Crystals that contain platinum: net spin moment per atom and volume per atom

The table lists the net spin moment per atom and volume per atom of 10 crystals that contain platinum, calculated with PBE in VASP 6.6.1. The values of mean atomic mass derive from the composition, not from the calculations.

| crystal | net moment per atom (μB) | volume per atom (Å³) | mean atomic mass (u) |
|---|---|---|---|
| Mg2MnPt5B2 (P4/mbm) | 0.4 | 13.94 | 110.1 |
| CoNiCuPt (Pmmm) | 0.7 | 12.54 | 94.1 |
| VAuPtSi3 (Pmc2_1) | 0.0 | 14.88 | 87.9 |
| MnCoNiPt (P4mm) | 1.3 | 12.57 | 91.9 |
| SrCoPtAs2 (P2_1/c) | 0.0 | 18.49 | 98.3 |
| Ca2FePtAs2 (Pmc2_1) | 0.0 | 21.19 | 80.2 |
| Cr4PtSi (Pccm) | 0.0 | 13.20 | 71.9 |
| Fe3Co2Pt (P4/mmm) | 2.0 | 12.32 | 80.1 |
| Ni3Pt (P2/m) | 0.5 | 12.45 | 92.8 |
| MnCoPdPt (P4mm) | 1.4 | 13.94 | 103.8 |

The 5 crystals that contain cobalt have a mean net spin moment per atom of 1.1 μB, compared with 0.2 μB for the rest. Crystals with a larger net spin moment per atom tend to have a smaller volume per atom. MnCoPdPt and Ni3Pt run against this tendency. The net spin moment per atom of MnCoPdPt is larger (1.4 μB against 0.5 μB), yet its volume per atom is larger (13.94 Å³ against 12.45 Å³).

Not all of the crystals considered here are necessarily obtainable, as calculations of this kind cannot show this. Some exist only as computed structures.